This table contains 10 zirconium-doped crystals together with their maximum gap near the Fermi level and substitution energy, each calculated with r2SCAN as implemented in the unnamed code.

| crystal | crystal structure | defect | max. gap near the Fermi level (eV) | substitution energy (eV) |
|---|---|---|---|---|
| Cu2ZnSnS4 | I-42m | Zr-doped, cell of 32 atoms | 0.577 | -3.05 |
| Y3Sc4N7 | R3m | Zr-doped, cell of 42 atoms | 0.374 | -0.73 |
| Ta3N5 | Cmcm | Zr-doped, cell of 48 atoms | 1.671 | 0.60 |
| ThPdSn | half-Heusler | Zr-doped, cell of 24 atoms | 0.442 | 0.65 |
| ZnS | wurtzite | Zr-doped, cell of 36 atoms | 2.530 | 1.00 |
| ZnTe | zinc blende | Zr-doped, cell of 32 atoms | 1.280 | 1.06 |
| ScPtSb | half-Heusler | Zr-doped, cell of 48 atoms | 0.780 | 1.32 |
| ScTaO4 | C2/c | Zr-doped, cell of 24 atoms | 4.156 | 1.55 |
| Ba2LaTaO6 | R-3 | Zr-doped, cell of 40 atoms | 4.110 | 1.81 |
| Sc3GaO6 | R-3 | Zr-doped, cell of 40 atoms | 4.746 | 2.16 |

The maximum gap near the Fermi level tends to increase with the substitution energy: crystals whose substitution energy is higher mostly have a larger maximum gap near the Fermi level. One deviation concerns Zr-doped ScPtSb and Zr-doped Ta3N5: with 1.32 eV against 0.60 eV, Zr-doped ScPtSb has the higher substitution energy, yet its maximum gap near the Fermi level, 0.780 eV, is smaller than the 1.671 eV of Zr-doped Ta3N5. Averaged over the 3 crystals that contain oxygen, the substitution energy is 1.84 eV, while the other crystals give a mean of 0.12 eV. Energies are reported for neutral defects, with atoms added or removed relative to the pure elements.